### Elastic constant C11, elastic constant C33 and density of crystals of space group P-3m1, calculated values

For 11 crystals of space group P-3m1, the elastic constant C11, elastic constant C33 and density were computed with PET-MAD-S 1.6 in UPET. The table shows them.

```
crystal     C11 (GPa)  C33 (GPa)  density (g/cm³)
SrMg2P2           114     100.36             2.83
GaIn2H9            90      79.56             3.37
Cs2TiWCl6          29      75.24             4.43
Ca2PbF6           118     126.92             5.00
Ge3TeS2           109      86.24             5.13
TiAlMoC           281     269.77             5.59
Be2HgP2           137     105.85             5.96
GaIn2AsP2          93     121.60             6.01
ScTaP2            208     223.07             6.83
CdPb2S3            90      95.32             7.07
InAuPd2Sn2        120      90.99            10.54
```

The elastic constant C11 is highest for TiAlMoC (281 GPa) and lowest for Cs2TiWCl6 (29 GPa). There is a tendency for the elastic constant C11 to be higher in crystals whose elastic constant C33 is higher. Compare GaIn2AsP2 with InAuPd2Sn2: elastic constant C33 121.60 GPa against 90.99 GPa, elastic constant C11 93 GPa against 120 GPa. The elastic constant C33 of GaIn2AsP2 is higher, and still its elastic constant C11 is lower. Likewise, the elastic constant C33 of Ca2PbF6 is higher than that of Be2HgP2 (126.92 GPa and 105.85 GPa), yet its elastic constant C11 is lower, with 118 GPa for Ca2PbF6 and 137 GPa for Be2HgP2.